# Calculated longitudinal speed of sound, Young's modulus and minimum optical phonon frequency of crystals of three elements

The entries of the following table give the longitudinal speed of sound, Young's modulus and minimum optical phonon frequency of 15 crystals of three elements, as computed with PET-OMat-S in UPET.

| crystal | longitudinal speed of sound (km/s) | Young's modulus (GPa) | min. optical phonon at Γ (cm⁻¹) |
|---|---|---|---|
| In2SbP (P-4m2) | 3.91 | 61.0 | 51 |
| CaCdO2 (P-3m1) | 5.29 | 79.5 | 85 |
| ThAl2Au2 (P4/nmm) | 4.01 | 128.4 | 58 |
| HfNi4Sn (F-43m) | 4.74 | 158.7 | -28 |
| MnFe2Pt3 (P2/m) | 4.41 | 205.1 | 58 |
| YInN2 (Pm) | 6.13 | 209.0 | 92 |
| Nb3CN (R3m) | 6.84 | 250.8 | 90 |
| ZrHf2N2 (R3m) | 5.43 | 268.0 | 94 |
| Co2NiIr (P4/mmm) | 4.86 | 271.7 | 122 |
| Si4GeC3 (P-43m) | 9.27 | 273.8 | 202 |
| Nb3Co7W3 (R3m) | 5.53 | 274.6 | 73 |
| TiCo4W (Pmma) | 5.85 | 294.4 | -70 |
| FeNiIr2 (P4/mmm) | 5.01 | 317.1 | 117 |
| Zr3VN4 (Cmmm) | 7.63 | 320.9 | -54 |
| YAl4N5 (R-3m) | 9.28 | 343.6 | 105 |

The longitudinal speed of sound and the Young's modulus broadly rise together. Where the longitudinal speed of sound is higher, the Young's modulus is usually higher too. A counterexample is provided by Nb3CN, whose longitudinal speed of sound of 6.84 km/s is higher than the 5.01 km/s of FeNiIr2, while its Young's modulus of 250.8 GPa is lower than that of FeNiIr2, which is 317.1 GPa. In the table of phonon frequencies, a negative value stands for an imaginary frequency. Such a mode indicates that the structure is not stable in this form.